# Density, Young's modulus and lattice parameter a of crystals of space group P31m that contain sulfur

We calculated the density, Young's modulus and lattice parameter a of 19 crystals of space group P31m that contain sulfur with Stillinger-Weber, using LAMMPS. The results are listed below.

| crystal | density (g/cm³) | Young's modulus (GPa) | a (Å) |
|---|---|---|---|
| Zn6TeS5 | 4.409 | 76.64 | 6.7947 |
| Zn6Cd6Te2SeS9 | 4.892 | 95.43 | 7.0776 |
| ZnCd5SeS5 | 4.908 | 98.43 | 7.1057 |
| Cd6SeS5 | 5.000 | 97.56 | 7.1901 |
| Cd6TeS5 | 5.085 | 90.44 | 7.2763 |
| Cd12TeSe2S9 | 5.120 | 91.33 | 7.2495 |
| Cd12Te2SeS9 | 5.160 | 87.41 | 7.2825 |
| Zn3Cd3TeSe3S2 | 5.303 | 86.70 | 7.1794 |
| Zn6Te3Se2S | 5.305 | 89.68 | 7.1645 |
| Zn2Cd2TeSe2S | 5.420 | 82.49 | 7.2339 |
| Cd5HgSeS5 | 5.472 | 91.42 | 7.1981 |
| Cd6TeSe3S2 | 5.524 | 79.69 | 7.4096 |
| Cd6Te3SeS2 | 5.600 | 65.24 | 7.5611 |
| Cd6Se5S | 5.605 | 81.98 | 7.3658 |
| Cd6Te3Se2S | 5.716 | 63.86 | 7.6128 |
| Zn3Hg3TeSe2S3 | 6.561 | 73.09 | 7.1543 |
| CdHg5S6 | 7.215 | 70.78 | 7.1702 |
| ZnHg8Te6S3 | 7.804 | 46.13 | 7.5859 |
| Hg6TeS5 | 7.830 | 59.32 | 7.2906 |

The Young's modulus is highest for ZnCd5SeS5, at 98.43 GPa, and lowest for ZnHg8Te6S3, at 46.13 GPa. The density and the Young's modulus tend to move in opposite directions: a higher density usually comes with a lower Young's modulus. Cd5HgSeS5 and Zn6TeS5 go against this tendency. Cd5HgSeS5 has the higher density (5.472 g/cm³ against 4.409 g/cm³), yet its Young's modulus is higher: 91.42 GPa against 76.64 GPa. The series Zn6TeS5 76.64 GPa, Cd6TeS5 90.44 GPa, Hg6TeS5 59.32 GPa changes only one element down a group. The Young's modulus rises at some steps and falls at others. For the 5 entries that contain mercury, the mean Young's modulus comes to 68.15 GPa. The other entries average 84.78 GPa.